The table below lists the volume per atom and lattice parameter c of 11 crystals with the hcp structure, as calculated with WC in GPAW.

```
crystal  volume per atom (Å³)  c (Å)
Ni                      10.52  4.028
Cu                      11.52  4.139
Ru                      13.40  4.253
Ti                      16.71  4.587
V                       13.45  4.642
Hf                      21.77  5.014
Li                      20.68  5.035
Ta                      18.24  5.093
Zr                      22.44  5.114
Nb                      18.05  5.183
Sn                      26.28  5.544
```

Crystals with a larger volume per atom mostly have a larger lattice parameter c as well. Hf and Nb run against this tendency. Although Hf has the larger volume per atom (21.77 Å³, compared with 18.05 Å³ for Nb), its lattice parameter c of 5.014 Å is smaller than the 5.183 Å of Nb.